# Table of band gap and ionisation energy for films that contain germanium

Calculations with r2SCAN in GPAW 26.7.0 give the band gap and ionisation energy for each of the 12 films that contain germanium in the table. The structures used here come from an earlier relaxation with PBE.

```
crystal	crystal structure	film	band gap (eV)	ionisation energy (eV)
GeO2(100)	rutile	11.2 Å	2.308	8.82
SiGe3(11-20)	P3m1	6.0 Å, H-capped	2.193	5.21
SiGe(110)	zinc blende	9.9 Å, H-capped	1.349	4.70
SiGe5(010)	Imm2	18.2 Å, H-capped	0.743	4.52
Ge2PbTe3(11-20)	–	13 Å, Pb at the surface	0.678	4.26
GeTe(11-20)	R3m	4.2 Å	0.643	4.75
ZrGeTe4(110)	Cmc2_1	7.7 Å	0.516	4.90
Ge4Cl(0001)	–	13 Å, H-capped, Cl at the surface	0.330	6.12
Ge2SnTe3(11-20)	–	13 Å, Sn at the surface	0.321	4.21
Ge4F(0001)	–	13 Å, H-capped, F at the surface	0.296	7.22
Ge4Br(0001)	–	13 Å, H-capped, Br at the surface	0.258	5.69
BeGeAsP(11-20)	R3m	9.5 Å	0.216	5.23
```

The ionisation energy ranges from 4.21 eV for Ge2SnTe3(11-20) to 8.82 eV for GeO2(100). Sorting the crystals by ionisation energy leaves the band gap without any clear order, so the two appear unrelated in this set. Averaged over the 4 crystals that contain tellurium, the ionisation energy comes to 4.53 eV, compared with 5.94 eV for the rest.